**Crystals of space group P4/mmm: calculated degree of spin polarisation near the Fermi level and density of states near the Fermi level**

For 10 crystals of space group P4/mmm, we calculated the degree of spin polarisation near the Fermi level and density of states near the Fermi level with TPSS, using VASP, and the results are collected in the table below. Before these calculations, the structures had been relaxed with PBE. The mean atomic mass is included for reference and is obtained from the formula alone, not from the calculations.

| crystal | mean atomic mass (u) | degree of spin polarisation (%) | DOS within 0.2 eV of the Fermi level (states/eV per atom) |
|---|---|---|---|
| Mn2FeSiC | 41.16 | 30 | 0.766 |
| LaYFe2O6 | 43.55 | 64 | 0.497 |
| La2AlRuO6 | 50.19 | 58 | 0.222 |
| Sr2TiRuO6 | 42.02 | 21 | 0.336 |
| Fe2Co2NiPd | 65.78 | 67 | 0.834 |
| Sr2TiCrO6 | 37.11 | 100 | 0.325 |
| La2ScFeO6 | 47.46 | 79 | 0.417 |
| SrCaFe2O6 | 33.54 | 30 | 0.216 |
| Pr2VCrO6 | 48.08 | 96 | 0.632 |
| AlCo6Mo | 59.57 | 48 | 1.151 |

No clear connection between the degree of spin polarisation near the Fermi level and the mean atomic mass emerges from these values. The highest degree of spin polarisation near the Fermi level in the table belongs to Sr2TiCrO6 (100 %), and the lowest belongs to Sr2TiRuO6 (21 %).